Calculated work function and mean nearest-neighbour distance for films with (11-20) faces that contain palladium

The table below lists the work function and mean nearest-neighbour distance of 9 films with (11-20) faces that contain palladium, all calculated with PBEsol in VASP.

```json
[
  {"crystal": "LiPd(11-20)", "crystal structure": "WC type", "film": "9.6 Å", "work function (eV)": 3.49, "mean nearest-neighbour distance (Å)": 2.575},
  {"crystal": "PdSb(11-20)", "crystal structure": "NiAs type", "film": "4.1 Å", "work function (eV)": 4.28, "mean nearest-neighbour distance (Å)": 2.608},
  {"crystal": "Ag2PdSn(11-20)", "crystal structure": "P3m1", "film": "6.1 Å", "work function (eV)": 4.33, "mean nearest-neighbour distance (Å)": 2.678},
  {"crystal": "In3NiPd(11-20)", "crystal structure": "P3m1", "film": "4.4 Å", "work function (eV)": 4.41, "mean nearest-neighbour distance (Å)": 2.670},
  {"crystal": "Li5Zn2Pd7(11-20)", "crystal structure": "–", "film": "10 Å, Zn at the surface", "work function (eV)": 4.45, "mean nearest-neighbour distance (Å)": 2.581},
  {"crystal": "PdPtSnSb(11-20)", "crystal structure": "P3m1", "film": "4.1 Å", "work function (eV)": 4.57, "mean nearest-neighbour distance (Å)": 2.624},
  {"crystal": "ZnAu2Pd3(11-20)", "crystal structure": "–", "film": "8 Å, Zn at the surface", "work function (eV)": 4.69, "mean nearest-neighbour distance (Å)": 2.624},
  {"crystal": "AuPd(11-20)", "crystal structure": "–", "film": "7 Å, Pd at the surface", "work function (eV)": 5.00, "mean nearest-neighbour distance (Å)": 2.726},
  {"crystal": "Au5Pd3Pt2(11-20)", "crystal structure": "–", "film": "7 Å, Pt at the surface", "work function (eV)": 5.17, "mean nearest-neighbour distance (Å)": 2.703}
]
```

Most of the time, the crystals whose mean nearest-neighbour distance is larger are also the ones whose work function is larger. This does not hold for Ag2PdSn(11-20) and PdPtSnSb(11-20), though: the mean nearest-neighbour distance of Ag2PdSn(11-20) is larger (2.678 Å compared with 2.624 Å), yet its work function is smaller than that of PdPtSnSb(11-20) (4.33 eV compared with 4.57 eV). On average, the work function is 4.95 eV for the 3 crystals that contain gold and 4.25 eV for the rest.